Shear modulus, density and elastic constant C33 of crystals of space group R3m that contain sulfur

The table below lists the shear modulus, density and elastic constant C33 of 12 crystals of space group R3m that contain sulfur. All values were calculated with PBEsol in the unnamed plane-wave code. These results do not indicate whether each crystal can be made. Some of the crystals have so far been described only on paper.

| crystal | shear modulus (GPa) | density (g/cm³) | C33 (GPa) |
|---|---|---|---|
| Hg5TeSeS3 | 14 | 7.8 | 85.4 |
| ZnHgSeS | 21 | 6.6 | 107.9 |
| Zn5Hg2Te6S | 20 | 6.4 | 92.8 |
| Zn2CdHgS4 | 23 | 5.4 | 123.5 |
| InCdSbS | 18 | 5.3 | 83.2 |
| Cd5TeSeS3 | 15 | 5.3 | 86.0 |
| PtSn3SeS7 | 28 | 5.1 | 103.8 |
| Zn5TeSeS3 | 30 | 4.9 | 128.9 |
| CuSiAsS | 42 | 4.4 | 167.9 |
| Zn3BeSeS3 | 38 | 4.3 | 147.8 |
| Be3CdSeS3 | 41 | 3.8 | 188.1 |
| MgBe3SeS3 | 37 | 2.8 | 181.1 |

- As a rule, crystals with a higher shear modulus are seen to have a higher elastic constant C33 as well, although there are exceptions.
- Not all crystals follow the trend, as InCdSbS and Hg5TeSeS3 show. The shear modulus is higher for InCdSbS (18 GPa versus 14 GPa), but the elastic constant C33 of InCdSbS, 83.2 GPa, is lower than that of Hg5TeSeS3, 85.4 GPa.
- Of all crystals in the table, Be3CdSeS3 has the highest elastic constant C33, 188.1 GPa, while InCdSbS has the lowest elastic constant C33, 83.2 GPa.
- The 3 crystals that contain beryllium have a mean elastic constant C33 of 172.3 GPa. For the others, a mean of 108.8 GPa is found.